We begin with a table of 11 crystals that contain calcium and their volume per atom and band gap. The values come from calculations with r2SCAN, carried out in the unnamed code.

| crystal | structure | volume per atom (Å³) | band gap (eV) |
|---|---|---|---|
| CaCuAuSn2 | P2/c | 22.85 | 0.00 |
| CaGe2Sn2 | P-3m1 | 26.30 | 0.00 |
| CaAg2Ge2 | I4/mmm | 20.37 | 0.00 |
| Ca2ZnN2 | I4/mmm | 15.95 | 1.01 |
| CaSnO2 | P4mm | 17.83 | 1.99 |
| Ca2LiReO6 | Fm-3m | 11.23 | 2.00 |
| BaCaTi2O6 | P4mm | 12.21 | 2.19 |
| Ba4CaO5 | I4/m | 19.76 | 2.57 |
| CaReF6 | R-3m | 12.63 | 2.58 |
| Ca2SnO4 | P2_1/c | 15.18 | 3.16 |
| SrCaO2 | P-3m1 | 15.30 | 3.57 |

A similar band gap does not mean a similar volume per atom. CaSnO2 (1.99 eV) and Ca2LiReO6 (2.00 eV) show this, with volumes per atom of 17.83 Å³ and 11.23 Å³. Crystals with a larger band gap tend to have a smaller volume per atom. We should not read too much into this tendency. For SrCaO2 the band gap is 3.57 eV and for Ca2LiReO6 it is 2.00 eV, so SrCaO2 has the larger band gap. Its volume per atom, however, is larger, at 15.30 Å³ against 11.23 Å³.